## Calculated density of states near the Fermi level and change in volume per atom of scandium-doped crystals

Below are the density of states near the Fermi level and change in volume per atom of 18 scandium-doped crystals. They were calculated, not measured. The method was PBEsol, and the program was the unnamed code.

```
crystal     crystal structure                      defect  DOS within 0.4 eV of the Fermi level (states/eV per atom)  change in volume (%)
TaSi2C3                  P3m1  Sc-doped, cell of 48 atoms                                                      0.176                   0.4
TaW2Si6                  C2/m  Sc-doped, cell of 45 atoms                                                      0.219                   0.6
HfSi2                    Cmcm  Sc-doped, cell of 30 atoms                                                      0.230                   0.2
TiTaSi4                  F222  Sc-doped, cell of 36 atoms                                                      0.262                   1.0
Ba2NbFeO6              P4/mmm  Sc-doped, cell of 30 atoms                                                      0.266                  -0.4
Mg2VO4                 spinel  Sc-doped, cell of 28 atoms                                                      0.281                   2.3
CaCu2O3                  Pmmn  Sc-doped, cell of 48 atoms                                                      0.299                  -1.7
Au5Sn                     R32  Sc-doped, cell of 24 atoms                                                      0.311                  -0.8
Au                        fcc  Sc-doped, cell of 27 atoms                                                      0.336                   0.4
ZrReSi                  P-62m  Sc-doped, cell of 27 atoms                                                      0.337                  -0.2
Hf2TiVSi4                  Pm  Sc-doped, cell of 32 atoms                                                      0.435                   1.6
AlNi                CsCl type  Sc-doped, cell of 32 atoms                                                      0.503                   3.8
TiSi                     Cmmm  Sc-doped, cell of 32 atoms                                                      0.602                   1.1
Zr2AlRh4Pb               R-3m  Sc-doped, cell of 32 atoms                                                      0.605                  -0.5
Hf3Ge2                 P4/mbm  Sc-doped, cell of 30 atoms                                                      0.643                   0.2
Ti4As3                  I-43d  Sc-doped, cell of 28 atoms                                                      0.752                   1.1
ThSi                     Pnma  Sc-doped, cell of 32 atoms                                                      0.762                  -1.3
Co                        fcc  Sc-doped, cell of 27 atoms                                                      1.118                   2.4
```

The density of states near the Fermi level and the change in volume per atom show no clear relation in this table. The density of states near the Fermi level ranges from 0.176 states/eV per atom for Sc-doped TaSi2C3 to 1.118 states/eV per atom for Sc-doped Co. Sc-doped Ti4As3 and Sc-doped ThSi are close in density of states near the Fermi level, with 0.752 states/eV per atom and 0.762 states/eV per atom. They are far apart in change in volume per atom, with 1.1 % and -1.3 %. Taken together, the 3 crystals that contain tantalum average 0.219 states/eV per atom in density of states near the Fermi level. The remaining crystals average 0.499 states/eV per atom.